# Calculated densities of states near the Fermi level of crystals that contain titanium

The 11 crystals that contain titanium in the table below are compared by their densities of states near the Fermi level, which were computed with Quantum ESPRESSO at the rSCAN level. The crystal structures used here had already been relaxed with PBEsol before these calculations were carried out. The mean atomic mass in the table is not a result of the calculations, since it follows directly from the chemical formula.

```
crystal,structure,mean atomic mass (u),DOS within 0.2 eV of the Fermi level (states/eV per atom)
Ti2HgN2,P4mm,64.9,0.44
ZrTi2PtSi4,Pm,61.8,0.53
Ti2TaVSi4,Pmmm,55.0,0.52
Ti3NiS6,R-3,39.5,0.31
Ti3MnS6,R-3,39.1,0.34
TiMoB3,Cmcm,35.2,0.38
TiCr3Al2C2,P3m1,35.2,0.54
TiSi2,Cmcm,34.7,0.24
ScTi3O4,Cmmm,31.6,0.52
ScTi3N4,Cmmm,30.6,0.36
Ti2NClF2,Pmmm,30.5,0.41
```

The two ends of the range of density of states near the Fermi level are TiCr3Al2C2, with the highest density of states near the Fermi level of 0.54 states/eV per atom, and TiSi2, with the lowest density of states near the Fermi level of 0.24 states/eV per atom. In this table, the mean atomic mass and the density of states near the Fermi level do not seem to be related in any clear way. With a mean atomic mass of 35.2 u, TiMoB3 is very close to TiSi2 at 34.7 u, yet the density of states near the Fermi level of TiMoB3 is 0.38 states/eV per atom compared with 0.24 states/eV per atom for TiSi2.

These calculations cannot tell whether every one of these crystals can be produced, and some of them are known only as hypothetical structures.